This table gives calculated band gap and formation energy for 11 crystals that contain arsenic. The calculations used PBEsol and were run in Quantum ESPRESSO. The mean atomic mass is not a calculated result but follows directly from the chemical formula. In most cases, PBEsol gives band gaps smaller than the measured ones.

| crystal | structure | band gap (eV) | mean atomic mass (u) | formation energy (eV/atom) |
|---|---|---|---|---|
| CrAs4H12ICl2 | C2/m | 1.36 | 28.1 | -0.13 |
| VZn2AsO7 | C2/m | 2.49 | 33.5 | -1.69 |
| Mg3GaAs | Pm-3m | 0.00 | 43.5 | 0.08 |
| Ga4AsP3 | P-4m2 | 1.29 | 55.8 | -0.38 |
| Al4SbAs3 | R3m | 0.60 | 56.8 | -0.33 |
| CuAsS | Pnma | 0.00 | 56.8 | -0.18 |
| Al8Sb4As3P | R3m | 0.39 | 59.9 | -0.25 |
| Al2Ga2InAs5 | I-4m2 | 0.58 | 68.3 | -0.32 |
| Al2GaSb2As | P3m1 | 0.00 | 73.7 | -0.16 |
| In4AsP2N | R3m | 0.00 | 76.3 | -0.02 |
| GaIn3Sb3As | Pmm2 | 0.00 | 106.8 | -0.09 |

Crystals with a larger band gap generally have a lower formation energy. Against this tendency, the formation energy of CrAs4H12ICl2 is higher than that of Al8Sb4As3P, -0.13 eV/atom as opposed to -0.25 eV/atom, even though CrAs4H12ICl2 has the larger band gap of the two (1.36 eV as opposed to 0.39 eV).